Results for films with (100) faces: density of states near the Fermi level and work function

Below are 6 films with (100) faces with their density of states near the Fermi level and work function, each calculated with PBE+D3 using VASP 6.6.1. A separate method, PBE, supplies the relaxed crystal structures used here.

\begin{tabular}{lrrrr}
\hline
crystal & crystal structure & film & DOS within 0.2 eV of the Fermi level (states/eV per atom) & work function (eV) \\
\hline
Sr2Ca3N10(100) & – & 9 Å, Sr at the surface & 0.63 & 2.18 \\
Ba2Ca3N10(100) & – & 9 Å, Ba at the surface & 0.62 & 1.61 \\
CaN2(100) & – & 9 Å, Ca at the surface & 0.60 & 2.59 \\
Ca3Mg2N10(100) & – & 9 Å, Mg at the surface & 0.59 & 2.91 \\
CaGa3Si(100) & I4mm & 4.5 Å & 0.58 & 4.19 \\
Ga3AsN2(100) & I-4m2 & 7.0 Å & 0.09 & 4.02 \\
\hline
\end{tabular}

At 0.63 states/eV per atom, the density of states near the Fermi level of Sr2Ca3N10(100) is the highest in the table. The lowest density of states near the Fermi level belongs to Ga3AsN2(100), with 0.09 states/eV per atom. The table shows a tendency for the density of states near the Fermi level to be lower when the work function is larger. Sr2Ca3N10(100) runs against this trend. Its work function is larger than that of Ba2Ca3N10(100) (2.18 eV against 1.61 eV), yet its density of states near the Fermi level is higher (0.63 states/eV per atom against 0.62 states/eV per atom).